# Point defects in crystals that contain oxygen: outward shift of the neighbours, maximum shift of a host atom and density of states near the Fermi level

Each of the 9 point defects in crystals that contain oxygen in the table has its outward shift of the neighbours, maximum shift of a host atom and density of states near the Fermi level listed, as calculated with PBEsol in the unnamed code.

```
crystal,crystal structure,defect,mean outward shift of neighbours (Å),max. shift of a host atom (Å),DOS within 0.4 eV of the Fermi level (states/eV per atom)
Hf2CO,R-3m,"O vacancy, cell of 27 atoms",-0.013,0.1,0.30
BaNb2PbO6,P4/mmm,"Pb vacancy, cell of 39 atoms",0.050,0.1,0.24
Ir3SnO8,P2/m,"Sn-on-Ir antisite (site 2 of 2), cell of 24 atoms",0.070,0.1,0.43
IrO2,P4_2/mnm,"Ir vacancy, cell of 23 atoms",0.100,0.1,0.53
Fe2O3,R-3c,"Fe vacancy, cell of 39 atoms",0.078,0.2,0.74
TiWO4,Pnc2,"Ti-on-W antisite, cell of 24 atoms",0.011,0.2,0.49
AlSi2O6,C222,"Al-on-Si antisite, cell of 36 atoms",0.108,0.3,0.66
SrRuO3,Cmcm,"Ru vacancy, cell of 29 atoms",0.256,0.4,0.70
WSiGe2O8,Cmm2,"O vacancy (site 3 of 4), cell of 23 atoms",0.025,0.6,0.23
```

The Ru vacancy in SrRuO3 tops the table in outward shift of the neighbours with 0.256 Å, while the O vacancy in Hf2CO comes last with -0.013 Å. In most pairs, the crystal with the higher density of states near the Fermi level also has the larger outward shift of the neighbours. Compare the O vacancy in Hf2CO with the O vacancy in WSiGe2O8. With 0.30 states/eV per atom, the O vacancy in Hf2CO has a higher density of states near the Fermi level than the O vacancy in WSiGe2O8 (0.23 states/eV per atom), and still its outward shift of the neighbours of -0.013 Å is smaller than that of the O vacancy in WSiGe2O8, which is 0.025 Å.